Here we summarize WC calculations in SIESTA of the ionisation energy, electron affinity, minimum direct gap and mean nearest-neighbour distance for 10 films with (10-10) faces.

```
crystal	crystal structure	film	ionisation energy (eV)	electron affinity (eV)	minimum direct gap (eV)	mean nearest-neighbour distance (Å)
Na2LiF3(10-10)	P-3m1	5.5 Å	7.17	1.28	5.940	2.035
Cd3Se2S(10-10)	–	11 Å, S at the surface	5.92	4.54	1.385	2.542
Cd3TeSe2(10-10)	–	11 Å, Te at the surface	5.01	4.21	0.798	2.654
Zn3CdO4(10-10)	–	11 Å, Cd at the surface	5.30	4.67	0.631	1.984
CdSe(10-10)	–	11 Å, Se at the surface	5.75	4.50	1.245	2.601
CdS(10-10)	P6_3mc	10.9 Å	5.89	4.63	1.266	2.475
MgZn3O4(10-10)	–	11 Å, Mg at the surface	5.17	3.78	1.389	1.942
HgS(10-10)	wurtzite	10.8 Å	5.50	4.71	0.785	2.504
CdSn2Te3(10-10)	P-3m1	7.8 Å	4.56	4.05	0.677	2.919
ZnS(10-10)	wurtzite	9.8 Å	5.98	3.43	2.553	2.287
```

On the whole, a larger minimum direct gap goes with a smaller electron affinity, but not in every case. Compare CdS(10-10) and CdSn2Te3(10-10). The minimum direct gap is larger for CdS(10-10) (1.266 eV against 0.677 eV), but the electron affinity of CdS(10-10) is larger (4.63 eV against 4.05 eV), contrary to the trend. The electron affinity spans from 1.28 eV for Na2LiF3(10-10) to 4.71 eV for HgS(10-10).